Computed ionisation energy, band gap and electron affinity for a set of films with (101) faces

This table gives calculated ionisation energy, band gap and electron affinity for 7 films with (101) faces. The method is r2SCAN, and the program is VASP 6.6.1. The structures used here come from an earlier relaxation with PBE.

| crystal | crystal structure | film | ionisation energy (eV) | band gap (eV) | electron affinity (eV) |
|---|---|---|---|---|---|
| Bi2SO2(101) | I4/mmm | 11.1 Å | 5.00 | 2.1 | 2.9 |
| Bi2TeO2(101) | I4/mmm | 3.8 Å | 4.84 | 1.2 | 3.7 |
| Bi2SeO2(101) | I4/mmm | 11.2 Å | 4.76 | 1.7 | 3.1 |
| PtS(101) | P4_2/mmc | 18.3 Å | 5.66 | 0.6 | 5.1 |
| TiO2(101) | rutile | 12.5 Å | 6.93 | 2.3 | 4.6 |
| BaRu2As2(101) | I4/mmm | 4.0 Å | 4.32 | 0.2 | 4.1 |
| HfO2(101) | P4_2/nmc | 11.9 Å | 7.09 | 4.6 | 2.4 |

Of all entries, HfO2(101) shows the largest band gap and BaRu2As2(101) the smallest band gap. There is a tendency for the band gap to be larger in crystals whose ionisation energy is higher. Compare PtS(101) with Bi2SeO2(101): a higher ionisation energy for PtS(101) (5.66 eV against 4.76 eV) comes with a smaller band gap (0.6 eV against 1.7 eV).